The values in the table below are the band gap on the k-point mesh and net spin moment per atom of 18 crystals that contain sodium, calculated with r2SCAN using VASP. Before these calculations, the structures were relaxed with PBE+U. Zero stands for any gap under 0.1 eV. I included the mean atomic mass, though it comes from the formula alone and not from the calculations.

\begin{tabular}{lrrr}
\hline
crystal & mean atomic mass (u) & gap on the k-point mesh (eV) & net moment per atom (μB) \\
\hline
Cs2NaVO4 (P2\_1/m) & 50.47 & 4.1 & 0.00 \\
NaNiPO4 (Pnma) & 25.24 & 2.7 & 0.00 \\
Na2MnSiO5 (P4/nmm) & 23.22 & 1.4 & 0.00 \\
KNaMnO2 (Cccm) & 29.80 & 1.4 & 0.00 \\
NaTiFeO4 (Pnma) & 27.24 & 1.4 & 0.00 \\
NaFe3F10 (I-42m) & 27.18 & 2.8 & 0.00 \\
Na2TaCo3O8 (P1) & 37.98 & 0.8 & 0.00 \\
Na3NiPdO4 (Cmcm) & 33.12 & 0.1 & 0.11 \\
K3NaCr2F12 (P-4m2) & 26.24 & 0.6 & 0.22 \\
Na2MnCuF7 (Imma) & 27.04 & 0.0 & 0.27 \\
Na4MnCu3F12 (Im-3m) & 28.28 & 0.0 & 0.28 \\
NaMnFeO4 (Imma) & 28.25 & 0.7 & 0.29 \\
CsNa3Mn2F12 (P-4m2) & 29.99 & 3.2 & 0.33 \\
NaCrCu2F7 (C2/c) & 30.46 & 0.0 & 0.36 \\
Na2Cr3SnO8 (P6\_3mc) & 32.05 & 0.2 & 0.57 \\
Na4Cr3NiO8 (P2/m) & 27.16 & 0.0 & 0.62 \\
Na4Fe3NiO8 (R-3m) & 27.89 & 0.0 & 1.00 \\
NaMn8O13 (R-3) & 30.48 & 0.0 & 1.41 \\
\hline
\end{tabular}

The net spin moment per atom and the band gap on the k-point mesh broadly run against each other here, so that a larger net spin moment per atom usually comes with a smaller band gap on the k-point mesh. An example that does not follow the pattern is CsNa3Mn2F12, whose net spin moment per atom of 0.33 μB exceeds the 0.00 μB of Na2TaCo3O8, while the band gap on the k-point mesh of CsNa3Mn2F12 (3.2 eV) is larger than that of Na2TaCo3O8 (0.8 eV).